# Computed density, birefringence and electronic permittivity, crystals that contain lead

For 10 crystals that contain lead, the table shows density, birefringence and electronic permittivity. These are results of PBEsol calculations run in VASP 6.6.1.

```
crystal     structure  density (g/cm³)  birefringence, extraordinary less ordinary index  electronic relative permittivity
Ba3PbSe4        Pm-3m             5.79                                              0.00                              7.87
NaRePb2O6       Fm-3m             8.93                                              0.00                              7.26
ZrTiPb2O6         R3m             8.10                                             −0.09                              6.92
ZrSnPb2O6       Fm-3m             8.63                                              0.00                              6.56
SrMgMoPbO6        I-4             6.89                                              0.02                              6.13
PbZrO3            R3m             7.94                                             −0.06                              6.02
Zr2HfPb3O9       P3m1             8.67                                             −0.05                              5.99
TaPbSbO6        F-43m             8.18                                              0.00                              5.45
SrZrSnPbO6      F-43m             7.23                                              0.00                              5.44
PbF3            Fm-3m             4.87                                              0.00                              3.23
```

In this set, the electronic permittivity does not follow the density in any clear way.